For 9 point defects in crystals that contain indium, the density of states near the Fermi level, distance to the site's neighbours and change in volume per atom were calculated with PBEsol. The program used was VASP. The table below shows the results.

```
crystal   crystal structure                                             defect  DOS within 0.4 eV of the Fermi level (states/eV per atom)  mean distance to neighbours (Å)  change in volume (%)
InB2As2P               P3m1                         Zn-doped, cell of 24 atoms                                                       0.12                            2.329                   3.6
LiInO                P4/mmm    25% Mg, −1.5% biaxial strain in the (001) plane                                                       0.15                            2.040                   4.6
InBi                 P4/nmm                                             25% Ge                                                       0.38                            3.436                  −2.3
InTe              rock salt                          S-doped, cell of 32 atoms                                                       0.43                            2.912                  −1.5
InAs                   R-3m  12.5% Sn, +0.8% biaxial strain in the (111) plane                                                       0.46                            2.835                   0.2
InAu2Sb                Pmmn                                             25% Pb                                                       0.39                            2.970                   1.6
Nb2InC             P6_3/mmc                                           12.5% Cd                                                       0.42                            3.092                   0.1
In2Pt8As             P4/mmm                         Ga-doped, cell of 44 atoms                                                       0.46                            2.783                  −0.6
In2AsN                  R3m                                             25% Sn                                                       0.27                            2.314                   2.1
```

Of all crystals in the table, LiInO with 25% Mg has the largest change in volume per atom and InBi with 25% Ge the smallest. The change in volume per atom and the distance to the site's neighbours tend to move in opposite directions: a larger change in volume per atom usually goes with a smaller distance to the site's neighbours. Compare InAu2Sb with 25% Pb and Ga-doped In2Pt8As. InAu2Sb with 25% Pb has the larger change in volume per atom, 1.6 % against −0.6 %. Its distance to the site's neighbours, however, is larger: 2.970 Å against 2.783 Å.